### Films with (110) faces: calculated electron affinity, ionisation energy and minimum direct gap

In the table, calculated values of the electron affinity, ionisation energy and minimum direct gap are given for 10 films with (110) faces. The calculations were performed with SIESTA 5.4.2 at the revPBE level. The calculations were based on structures relaxed in advance with PBE.

<table>
<tr><th>crystal</th><th>crystal structure</th><th>film</th><th>electron affinity (eV)</th><th>ionisation energy (eV)</th><th>minimum direct gap (eV)</th></tr>
<tr><td>KCl(110)</td><td>–</td><td>11 Å, K at the surface</td><td>0.53</td><td>5.3</td><td>4.744</td></tr>
<tr><td>Ca3BN3(110)</td><td>P4/mmm</td><td>10.1 Å</td><td>1.20</td><td>2.3</td><td>1.092</td></tr>
<tr><td>LaSO(110)</td><td>Cmce</td><td>5.4 Å</td><td>1.48</td><td>3.7</td><td>2.294</td></tr>
<tr><td>K3Na2Cl5(110)</td><td>–</td><td>11 Å, Na at the surface</td><td>1.67</td><td>5.8</td><td>4.181</td></tr>
<tr><td>Sc4InN5(110)</td><td>I4/mmm</td><td>4.6 Å</td><td>2.35</td><td>3.4</td><td>1.065</td></tr>
<tr><td>SiC(110)</td><td>zinc blende</td><td>4.6 Å, H-capped</td><td>2.37</td><td>5.2</td><td>3.016</td></tr>
<tr><td>Pb2SeS(110)</td><td>P4/mmm</td><td>12.2 Å</td><td>3.10</td><td>4.4</td><td>1.272</td></tr>
<tr><td>K3Ag2Cl5(110)</td><td>–</td><td>11 Å, Ag at the surface</td><td>4.07</td><td>6.6</td><td>2.561</td></tr>
<tr><td>TaBiO4(110)</td><td>I4_1/amd</td><td>8.0 Å</td><td>4.17</td><td>7.1</td><td>2.974</td></tr>
<tr><td>TiSiO4(110)</td><td>I4_1md</td><td>8.8 Å</td><td>5.20</td><td>7.5</td><td>2.261</td></tr>
</table>

The ionisation energy ranges from 2.3 eV for Ca3BN3(110) to 7.5 eV for TiSiO4(110). The electron affinity and the ionisation energy are found to rise together in most cases. Sc4InN5(110) goes against this: its electron affinity is larger than that of KCl(110) (2.35 eV against 0.53 eV), yet its ionisation energy is lower (3.4 eV against 5.3 eV).